Calculated Fermi velocity and density of states near the Fermi level, crystals that contain tantalum

The table covers 12 crystals that contain tantalum. Their Fermi velocity and density of states near the Fermi level were not measured but calculated, using PBE+SOC as implemented in FLEUR MaX-R8.1. The crystal structures had been relaxed with PBEsol before these calculations. The column of mean atomic mass was derived from the chemical formula alone and was not calculated.

```
crystal	mean atomic mass (u)	mean Fermi velocity (×10⁵ m/s)	DOS within 0.2 eV of the Fermi level (states/eV per atom)
TaRu3 (Cu3Au type)	121.0	4.835	1.10
TiTaAl2 (Pmmm)	70.7	4.026	0.63
TaIr3 (Cu3Au type)	189.4	5.774	0.38
TaPd3 (I4/mmm)	125.1	5.270	0.36
TaW3 (P4/mmm)	183.1	7.740	0.37
TaCo3 (Cu3Au type)	89.4	2.667	0.91
TaMo3 (P4/mmm)	117.2	6.774	0.50
TaAl (P-3m1)	104.0	4.038	0.61
HfTaCN (P4/mmm)	96.4	8.961	0.32
TaAg3 (Cu3Au type)	126.1	1.902	1.63
TaAu (P4/mmm)	189.0	6.025	0.70
TaNbC2 (P-3m1)	74.5	4.307	0.44
```

In most pairs of crystals, the one with the higher Fermi velocity had the lower density of states near the Fermi level. Not every pair followed it. TaAu had a higher Fermi velocity than TaNbC2 (6.025 ×10⁵ m/s against 4.307 ×10⁵ m/s), but a density of states near the Fermi level of 0.70 states/eV per atom, which was higher than the 0.44 states/eV per atom of TaNbC2.

Likewise, TaRu3 had a higher Fermi velocity than TiTaAl2, 4.835 ×10⁵ m/s compared with 4.026 ×10⁵ m/s. Its density of states near the Fermi level, at 1.10 states/eV per atom, was nevertheless higher than the 0.63 states/eV per atom recorded for TiTaAl2. The Fermi velocity ranged from 1.902 ×10⁵ m/s for TaAg3 to 8.961 ×10⁵ m/s for HfTaCN.